Computed values for crystals of space group I4/mmm: density, shear modulus, formation energy and elastic constant C33

For 16 crystals of space group I4/mmm I ran SevenNet-0 calculations in SevenNet 0.13.0. The table shows the resulting density, shear modulus, formation energy and elastic constant C33.

```
crystal      density (g/cm³)  shear modulus (GPa)  formation energy (eV/atom)  C33 (GPa)
Sc2SeO2                 4.45                 21.0                      -2.917     163.04
Mg6ZnO7                 3.94                 85.2                      -2.532     235.54
Ce2InO2                 6.71                 36.5                      -2.450     108.93
Cs2Sr2BrCl5             3.01                  9.6                      -2.333      40.34
CaZn2O3                 5.26                 51.6                      -1.841     242.83
Hf2TiC3                10.27                151.1                      -0.925     541.44
HfRu2Si2                9.31                 14.8                      -0.784     294.38
Nb2S5                   2.38                 20.2                      -0.583      62.47
NaYBi                   5.28                  4.3                      -0.490      35.40
Co2PdSi6                5.19                 15.0                      -0.421     148.03
LuGa2Ni2C               8.44                 42.1                      -0.194     211.98
NbW2                   15.17                 38.6                      -0.167     296.21
TaW2Mo2                14.83                 26.1                      -0.133     283.17
MnNi2Pd                 9.00                 33.2                      -0.083     140.35
Ta3Cu2                 13.93                 24.2                       0.025     228.65
Ni5Au3                 13.39                 32.2                       0.135     187.98
```

Crystals with a higher density mostly have a higher formation energy as well, though not in every case. I'd point to Ce2InO2 and Nb2S5 as one exception. The density is 6.71 g/cm³ for Ce2InO2 and 2.38 g/cm³ for Nb2S5, while the formation energy is -2.450 eV/atom for Ce2InO2 and -0.583 eV/atom for Nb2S5, so the formation energy of Ce2InO2 is lower despite its higher density. Hf2TiC3 and Co2PdSi6 break the trend as well. Hf2TiC3 has the higher density of the two (10.27 g/cm³ vs. 5.19 g/cm³), but its formation energy of -0.925 eV/atom is lower than the -0.421 eV/atom I get for Co2PdSi6. I get a mean formation energy of -2.435 eV/atom for the 4 crystals that contain oxygen and -0.496 eV/atom for all others.